## Calculated estimated Vickers hardness and density for crystals that contain arsenic

We calculated estimated Vickers hardness and density for 10 crystals that contain arsenic. The method was PET-OMat-S, and the program was UPET. Some of these crystals exist only on paper. Calculations like these cannot show which of them can be made.

\begin{tabular}{lrrr}
\hline
crystal & structure & estimated Vickers hardness (GPa) & density (g/cm³) \\
\hline
Ga4Sb2AsP & P-42m & 5.2 & 5.00 \\
AlGa4InAs3P3 & P1 & 5.8 & 4.41 \\
In4Sb2AsP & P-42m & 3.3 & 5.22 \\
Al8SbAs2P5 & R3m & 6.1 & 2.96 \\
In6SbAs5 & Cm & 3.5 & 5.33 \\
AlGa2InAsP3 & Pm & 5.9 & 4.07 \\
In2AsP & P3m1 & 4.2 & 4.97 \\
Al2InAs2P & I-4m2 & 5.3 & 3.97 \\
GaIn4As5 & Imm2 & 4.1 & 5.28 \\
AlInAs2 & P3m1 & 4.6 & 4.58 \\
\hline
\end{tabular}

On the whole, the density drops as the estimated Vickers hardness rises. The tendency does not hold for Ga4Sb2AsP and In2AsP. Ga4Sb2AsP has a higher estimated Vickers hardness (5.2 GPa vs. 4.2 GPa). Its density is nonetheless higher (5.00 g/cm³ vs. 4.97 g/cm³). The density ranges from 2.96 g/cm³ for Al8SbAs2P5 to 5.33 g/cm³ for In6SbAs5.